Calculated maximum zone-centre phonon frequency without LO shift and minimum optical phonon frequency of crystals that contain silicon

Calculated values of maximum zone-centre phonon frequency without LO shift and minimum optical phonon frequency are given for 18 crystals that contain silicon. All calculations were carried out in Quantum ESPRESSO at the LDA level.

| crystal | structure | max. phonon at Γ, no LO shift (cm⁻¹) | min. optical phonon at Γ (cm⁻¹) |
|---|---|---|---|
| K2SiF6 | Fm-3m | 745.99 | 79 |
| PdPtSi | half-Heusler | 338.94 | 187 |
| TiNiSi | half-Heusler | 351.02 | 311 |
| Mg2Si | antifluorite | 287.19 | 264 |
| CoPtSi | half-Heusler | 397.99 | 238 |
| FeSi | P2_13 | 487.04 | 219 |
| PtIrSi | half-Heusler | 374.70 | 191 |
| SiS2 | I-42d | 548.14 | 120 |
| Si7PbC8 | P3m1 | 946.82 | 60 |
| Cu2HgSiSe4 | I-42m | 407.76 | 36 |
| VCo2Si | Heusler | 336.79 | 168 |
| OsSi | P2_13 | 480.73 | 123 |
| Hf5SiN8 | I-4 | 811.56 | -59 |
| LiCu2Si | Heusler | 460.21 | 148 |
| ZrSiO4 | I4_1/amd | 1020.72 | 123 |
| MgNi3Si | Pm-3m | 566.24 | -165 |
| SiO2 | P3_221 | 1146.42 | 129 |
| TiSiCN | P4/mmm | 654.85 | -250 |

In general, the minimum optical phonon frequency is lower where the maximum zone-centre phonon frequency without LO shift is higher. This does not hold for SiO2 compared with Cu2HgSiSe4. With a higher maximum zone-centre phonon frequency without LO shift, 1146.42 cm⁻¹ versus 407.76 cm⁻¹, SiO2 nonetheless has a higher minimum optical phonon frequency, 129 cm⁻¹ versus 36 cm⁻¹. Of the crystals listed, SiO2 has the highest maximum zone-centre phonon frequency without LO shift, 1146.42 cm⁻¹, and Mg2Si has the lowest maximum zone-centre phonon frequency without LO shift, 287.19 cm⁻¹. Negative frequencies in the table below stand for imaginary phonon modes. A structure with such modes is not stable in the form in which it was computed.